Calculations with LDA in CP2K 2026.2 gave the minimum direct gaps of the 7 crystals that contain iron listed here. The geometries had been relaxed with a different method, r2SCAN, prior to these calculations. The mean atomic mass followed from the formula and was not part of the calculated results.

```
crystal   structure  minimum direct gap (eV)  mean atomic mass (u)
FeSbO2F2       C2/c                      0.7                 41.27
FeAs2          Pnnm                      0.4                 68.56
Ga3Fe      P4_2/mnm                      0.6                 66.25
FeBO3          R-3c                      0.8                 22.93
BiFeO3          R3c                      1.0                 62.56
FeOF         Pmn2_1                      1.0                 30.28
FeAsSe       P2_1/c                      0.6                 69.91
```

Crystals with a higher mean atomic mass mostly had a smaller minimum direct gap. Against this tendency, the minimum direct gap of BiFeO3 (1.0 eV) was larger than that of FeBO3 (0.8 eV), even though its mean atomic mass was higher (62.56 u against 22.93 u). The 4 crystals that contain oxygen had a mean minimum direct gap of 0.9 eV, the others one of 0.5 eV.